## Elastic constant C12 and density across crystals of three elements

The table lists the elastic constant C12 and density of 10 crystals of three elements, calculated with PBE in CP2K.

| crystal | C12 (GPa) | density (g/cm³) |
|---|---|---|
| Al2CuIr (P4/mmm) | 123.9 | 9.49 |
| TaNbP2 (P-6m2) | 112.6 | 8.72 |
| GaBiO3 (R32) | 119.9 | 7.99 |
| Cd2PbSe3 (P-3m1) | 38.5 | 7.17 |
| ZrSiSe (P4/nmm) | 57.5 | 5.87 |
| AlGa2Sb3 (P3m1) | 26.4 | 4.85 |
| GaInP2 (P3m1) | 43.9 | 4.29 |
| Y2MgSe4 (spinel) | 43.6 | 4.27 |
| ZnAl2Se4 (I-4) | 26.3 | 4.15 |
| AlB2P3 (I-4m2) | 28.1 | 2.70 |

Al2CuIr has the highest density in the table (9.49 g/cm³), and AlB2P3 has the lowest (2.70 g/cm³). Elastic constant C12 and density mostly rise together here. One exception: GaInP2 has a higher elastic constant C12 than Cd2PbSe3 (43.9 GPa against 38.5 GPa), while its density is lower (4.29 g/cm³ against 7.17 g/cm³).